## Energy above the bulk and electron affinity for a set of sheets that contain hydrogen

The energy above the bulk and electron affinity given below were computed for 9 sheets that contain hydrogen at the PBE+D3(BJ) level, with Quantum ESPRESSO used for all runs.

| crystal | form | energy above the bulk (J/m²) | electron affinity (eV) |
|---|---|---|---|
| LiPH2O2 | single layer | 0.2 | 0.91 |
| MgH2O2 | 3 layers | 0.6 | 1.12 |
| CaH2O2 | 4 layers | 0.5 | 1.14 |
| HC | 4 layers | 0.2 | 1.22 |
| AlHO2 | 2 layers | 1.1 | 1.26 |
| SrH4O3 | single layer | 0.6 | 1.41 |
| H3OF | 2 layers | 0.2 | 1.89 |
| Na2SnH6O6 | 2 layers | 0.5 | 2.10 |
| MgAl2H8 | 3 layers | 0.4 | 3.25 |

In terms of electron affinity, MgAl2H8 comes out on top with 3.25 eV, and LiPH2O2 at the bottom with 0.91 eV. When energy above the bulk is compared with electron affinity, no clear pattern is found for these crystals.